Here are 8 crystals of space group P-3m1 with their mean nearest-neighbour distance, formation energy and minimum optical phonon frequency. None of these numbers were measured. They come from MACE-MPA-0 calculations run in MACE.

```
crystal	mean nearest-neighbour distance (Å)	formation energy (eV/atom)	min. optical phonon at Γ (cm⁻¹)
Au2PdSn3	2.80	-0.30	28
Al3Rh2	2.52	-0.85	161
La2SO2	2.54	-3.29	86
In2AgAu2	2.83	-0.17	40
HfTa2C3	2.25	-0.82	101
Pt3Mo2	2.77	0.07	-78
Ni3Ag2Au	2.65	0.24	61
NiRuBi2	2.74	0.13	90
```

- At the top for minimum optical phonon frequency stands Al3Rh2, with 161 cm⁻¹. At the bottom stands Pt3Mo2, with -78 cm⁻¹.
- The mean nearest-neighbour distance and the minimum optical phonon frequency tend to move in opposite directions. Where the mean nearest-neighbour distance is larger, the minimum optical phonon frequency is usually lower.
- Not every crystal fits. In2AgAu2 has a larger mean nearest-neighbour distance than Pt3Mo2, 2.83 Å against 2.77 Å. Yet its minimum optical phonon frequency is higher, 40 cm⁻¹ against -78 cm⁻¹.

Look for negative numbers among the phonon frequencies. Each one stands for an imaginary frequency. Its presence means this form of the crystal is not stable.